**Maximum gap near the Fermi level, maximum atomic spin moment and substitution energy across point defects in crystals that contain nitrogen, as calculated**

VASP calculations at the r2SCAN level supplied the maximum gap near the Fermi level, maximum atomic spin moment and substitution energy of the 6 point defects in crystals that contain nitrogen collected here.

\begin{tabular}{lrrrrr}
\hline
crystal & crystal structure & defect & max. gap near the Fermi level (eV) & max. spin moment of an atom (μB) & substitution energy (eV) \\
\hline
MnCN2 & R-3m & As-doped, cell of 32 atoms & 1.433 & 4.48 & 3.51 \\
Si3Ge3N8 & P31c & Sb-doped, cell of 28 atoms & 1.508 & 0.20 & 3.90 \\
ScAl2GaN4 & Pm & Cd-doped, cell of 32 atoms & 3.194 & 0.14 & 4.11 \\
Al2InN3 & Cm & C-doped, cell of 36 atoms & 0.841 & 0.30 & 4.30 \\
BN & – & S-doped, sheet, cell of 32 atoms & 3.134 & 0.10 & 5.04 \\
AlGa7N8 & Cm & Si-doped, cell of 48 atoms & 1.049 & 0.19 & 6.07 \\
\hline
\end{tabular}

Across the table, maximum gaps near the Fermi level run from 0.841 eV for C-doped Al2InN3 to 3.194 eV for Cd-doped ScAl2GaN4. As a rule, though not without exceptions, the maximum gap near the Fermi level is smaller where the maximum atomic spin moment is larger. As-doped MnCN2 and C-doped Al2InN3 do not fit the pattern. The maximum atomic spin moment of As-doped MnCN2, 4.48 μB, is larger than that of C-doped Al2InN3, 0.30 μB, but its maximum gap near the Fermi level is larger: 1.433 eV versus 0.841 eV.